The densities of states near the Fermi level of crystals that contain aluminium from calculation

Below are the densities of states near the Fermi level of 9 crystals that contain aluminium. They were calculated, not measured. The method was r2SCAN+D3(BJ), and the program was VASP. The calculations used structures relaxed earlier with PBE+D3(BJ). The mean atomic mass was taken from the formula. The calculations do not affect it.

\begin{tabular}{lrrr}
\hline
crystal & structure & mean atomic mass (u) & DOS within 0.2 eV of the Fermi level (states/eV per atom) \\
\hline
Al4Te3Se3 & P2/m & 73 & 0.15 \\
Al2TeSe2 & R3m & 68 & 0.19 \\
AlAgSeO & Pmm2 & 57 & 0.12 \\
GaAlP2 & P-3m1 & 40 & 0.29 \\
Al2B2SbN3 & P3m1 & 30 & 0.08 \\
AlGaP2N4 & Pmm2 & 27 & 0.12 \\
Al2GaPN4 & Pmm2 & 26 & 0.11 \\
Al2B2AsN3 & P3m1 & 24 & 0.07 \\
Al2B2PN3 & P3m1 & 19 & 0.05 \\
\hline
\end{tabular}

Sorted by density of states near the Fermi level, the table starts with Al2B2PN3 at 0.05 states/eV per atom. It ends with GaAlP2 at 0.29 states/eV per atom. The table shows a tendency. A higher mean atomic mass usually comes with a higher density of states near the Fermi level. Al4Te3Se3 and GaAlP2 go against this tendency. Al4Te3Se3 has the higher mean atomic mass, 73 u against 40 u. Yet its density of states near the Fermi level is lower, 0.15 states/eV per atom against 0.29 states/eV per atom.

Not every crystal listed has necessarily been made. Some exist only on paper. Calculations of this kind cannot decide the question.